### Calculated density and volume per atom of crystals of three elements

The table below gives the calculated density and volume per atom of 12 crystals of three elements, obtained with LDA in VASP 6.6.1. The mean atomic mass column is derived from the formula and is not a result of the runs.

```
crystal            density (g/cm³)  volume per atom (Å³)  mean atomic mass (u)
MgSc2Se4 (spinel)            4.314                 23.65                    61
Ca3SbP (Pm-3m)               3.115                 29.10                    55
Na3ScF6 (Fm-3m)              2.822                 13.41                    23
Ga2AsP (R3m)                 4.892                 20.82                    61
ZrGeTe (P4/nmm)              7.808                 20.66                    97
MgGeSb2 (P-4m2)              4.671                 30.26                    85
NbMoO4 (Cmmm)                6.344                 11.03                    42
CrBrO (Pmmn)                 5.432                 15.07                    49
GeSb2Te4 (R-3m)              6.921                 28.33                   118
Ti2CS (P6_3/mmc)             4.906                 11.83                    35
YNi2P2 (I4/mmm)              6.688                 13.32                    54
Sr2SeS (R-3m)                4.352                 27.31                    72
```

- Crystals with a larger volume per atom tend to have a higher mean atomic mass as well.
- Not every pair fits. Ca3SbP has a volume per atom of 29.10 Å³ and ZrGeTe one of 20.66 Å³, yet the mean atomic mass of Ca3SbP (55 u) is lower than that of ZrGeTe (97 u).
- The 3 crystals that contain antimony have a mean volume per atom of 29.23 Å³, against 17.46 Å³ for the rest.